Crystals that contain arsenic: density, mean nearest-neighbour distance and formation energy

The table lists 18 crystals that contain arsenic. For each crystal it gives the density, mean nearest-neighbour distance and formation energy. All values were calculated with PET-OMat-S in UPET.

<table>
<tr><th>crystal</th><th>structure</th><th>density (g/cm³)</th><th>mean nearest-neighbour distance (Å)</th><th>formation energy (eV/atom)</th></tr>
<tr><td>Cd2AgAuAs2</td><td>R3m</td><td>8.4</td><td>2.79</td><td>0.05</td></tr>
<tr><td>GaAs</td><td>NiAs type</td><td>6.1</td><td>2.70</td><td>0.00</td></tr>
<tr><td>Cu6PtAs</td><td>Fm-3m</td><td>10.4</td><td>2.64</td><td>−0.05</td></tr>
<tr><td>Ru4AsP</td><td>P4mm</td><td>9.8</td><td>2.31</td><td>−0.11</td></tr>
<tr><td>Zn3As2</td><td>P4_2/nmc</td><td>5.4</td><td>2.48</td><td>−0.14</td></tr>
<tr><td>Ga4In2AsN5</td><td>Cm</td><td>6.1</td><td>2.05</td><td>−0.15</td></tr>
<tr><td>In4SbAsP2</td><td>I-42m</td><td>5.0</td><td>2.64</td><td>−0.17</td></tr>
<tr><td>ZnSnAs2</td><td>I-42d</td><td>5.3</td><td>2.54</td><td>−0.18</td></tr>
<tr><td>In6SbAs4P</td><td>P3m1</td><td>5.2</td><td>2.67</td><td>−0.19</td></tr>
<tr><td>Al2Ga2Sb3As</td><td>Pm</td><td>4.6</td><td>2.58</td><td>−0.20</td></tr>
<tr><td>In4As3P</td><td>Cm</td><td>5.1</td><td>2.63</td><td>−0.23</td></tr>
<tr><td>Al3GaSbAs2P</td><td>Amm2</td><td>3.9</td><td>2.46</td><td>−0.37</td></tr>
<tr><td>Cs7K5In2As6</td><td>Pm</td><td>3.6</td><td>3.17</td><td>−0.39</td></tr>
<tr><td>Al4AsP3</td><td>Amm2</td><td>2.7</td><td>2.40</td><td>−0.59</td></tr>
<tr><td>Al2CuAsS2</td><td>I-4m2</td><td>3.5</td><td>2.34</td><td>−0.67</td></tr>
<tr><td>YAlAsP</td><td>Pmm2</td><td>3.4</td><td>2.52</td><td>−0.69</td></tr>
<tr><td>ZrHfAs4</td><td>Pmn2_1</td><td>8.2</td><td>2.73</td><td>−0.78</td></tr>
<tr><td>Ca6As3Br2Cl</td><td>P31m</td><td>2.9</td><td>2.89</td><td>−1.61</td></tr>
</table>

The formation energy mostly grows with the density. A few crystals may break this pattern. Compare ZrHfAs4 with In4SbAsP2. The density is higher for ZrHfAs4, at 8.2 g/cm³ against 5.0 g/cm³. The formation energy of ZrHfAs4, −0.78 eV/atom, is nevertheless lower than that of In4SbAsP2, −0.17 eV/atom.

The highest density belongs to Cu6PtAs, with 10.4 g/cm³. The lowest belongs to Al4AsP3, with 2.7 g/cm³. Consider the 5 crystals that contain aluminium. On average their density is 3.6 g/cm³. The other crystals average 6.3 g/cm³.